# Crystals of two elements: Fermi velocities

The table lists the Fermi velocities of 17 crystals of two elements, calculated with LDA+SOC in Elk. Structural relaxation had been done earlier with PBEsol, and those structures were used as input. The mean atomic mass followed from the formula and was not part of the calculated results.

| crystal | structure | mean Fermi velocity (×10⁵ m/s) | mean atomic mass (u) |
|---|---|---|---|
| NbN | rock salt | 8.90 | 53 |
| Na3Hg | Fm-3m | 7.72 | 67 |
| IrRu2 | CdI2 type | 5.86 | 131 |
| LaPd3 | Cu3Au type | 7.39 | 115 |
| TaC | rock salt | 9.34 | 96 |
| WP | WC type | 6.68 | 107 |
| PtRu2 | CdI2 type | 5.02 | 132 |
| BaSi | Cmcm | 2.91 | 83 |
| VN | rock salt | 4.52 | 32 |
| Ni3Si | Cu3Au type | 1.48 | 51 |
| CoSi2 | fluorite | 7.51 | 38 |
| TaGe | zinc blende | 3.45 | 127 |
| ZrN | rock salt | 10.23 | 53 |
| Na3Cd | Fm-3m | 8.28 | 45 |
| AlIr | CsCl type | 3.91 | 110 |
| NiSi2 | fluorite | 6.81 | 38 |
| ZrC | rock salt | 5.36 | 52 |

The highest Fermi velocity was found for ZrN, at 10.23 ×10⁵ m/s. The lowest Fermi velocity belonged to Ni3Si, at 1.48 ×10⁵ m/s. No clear relation between mean atomic mass and Fermi velocity was seen in this table. Ni3Si and ZrC had nearly the same mean atomic mass (51 u and 52 u), but their Fermi velocity differed clearly (1.48 ×10⁵ m/s against 5.36 ×10⁵ m/s).